For 8 crystals that contain zirconium, we calculated the density, mean nearest-neighbour distance and maximum atomic spin moment with PBE, using the unnamed plane-wave code. The results are collected in the table. Unlike the other columns, the mean atomic mass comes straight from the formula and not from the calculations.

| crystal | density (g/cm³) | mean nearest-neighbour distance (Å) | mean atomic mass (u) | max. spin moment of an atom (μB) |
|---|---|---|---|---|
| Zr3RuW2Si3 (Amm2) | 9.21 | 2.61 | 91.85 | 0.1 |
| ZrRu2N3 (I4/mmm) | 8.71 | 2.11 | 55.90 | 0.4 |
| ZrVN2 (Pmm2) | 6.67 | 2.16 | 42.55 | 0.4 |
| BaSrZrMnO6 (Pmmm) | 5.88 | 2.14 | 46.71 | 2.4 |
| ZrTi3VN5 (I4mm) | 5.88 | 2.09 | 35.58 | 0.6 |
| Zr11VO24 (Pmm2) | 5.79 | 2.03 | 39.96 | 0.7 |
| ZrFe2WO8 (Amm2) | 5.07 | 1.85 | 42.90 | 3.6 |
| Zr2TiS6 (Immm) | 3.99 | 2.59 | 46.96 | 0.2 |

Of all crystals in the table, Zr3RuW2Si3 has the largest mean nearest-neighbour distance (2.61 Å), and ZrFe2WO8 has the smallest mean nearest-neighbour distance (1.85 Å). The mean nearest-neighbour distance and the maximum atomic spin moment tend to move in opposite directions in this table, although not every pair of crystals follows the pattern.

BaSrZrMnO6 and ZrTi3VN5 go against this tendency. The mean nearest-neighbour distance is 2.14 Å for BaSrZrMnO6 and 2.09 Å for ZrTi3VN5, so it is larger for BaSrZrMnO6, but the maximum atomic spin moment of BaSrZrMnO6 is larger: 2.4 μB compared with 0.6 μB. A close mean nearest-neighbour distance does not mean a close maximum atomic spin moment. For ZrVN2, the mean nearest-neighbour distance is 2.16 Å and the maximum atomic spin moment 0.4 μB, for BaSrZrMnO6 the mean nearest-neighbour distance is 2.14 Å and the maximum atomic spin moment 2.4 μB.